**Computed maximum zone-centre phonon frequency without LO shift, mean nearest-neighbour distance and effective hole mass for crystals that contain nitrogen**

The maximum zone-centre phonon frequency without LO shift, mean nearest-neighbour distance and effective hole mass shown here for 7 crystals that contain nitrogen were not measured but calculated, with rVV10 as implemented in the unnamed code.

```
crystal     structure  max. phonon at Γ, no LO shift (cm⁻¹)  mean nearest-neighbour distance (Å)  hole mass (mₑ)
B2PN             C2/m                               1216.28                                 1.57             0.6
GaB2N3           Fmm2                               1183.56                                 1.53             1.1
Pb4NClF4           Cm                                555.07                                 2.33             3.3
InB2N3           Fmm2                               1114.99                                 1.57             1.1
H4CSN2           Pnma                               3431.15                                 1.15             1.2
AlBPN           P-6m2                                993.89                                 1.83             0.2
H2C9S2I2N2        P-1                               3104.72                                 1.43             2.9
```

The mean nearest-neighbour distance and the maximum zone-centre phonon frequency without LO shift tended to move in opposite directions: where the mean nearest-neighbour distance was larger, the maximum zone-centre phonon frequency without LO shift was usually lower. An exception to this tendency was B2PN: its mean nearest-neighbour distance was larger than that of GaB2N3 (1.57 Å against 1.53 Å), yet its maximum zone-centre phonon frequency without LO shift was higher (1216.28 cm⁻¹ against 1183.56 cm⁻¹).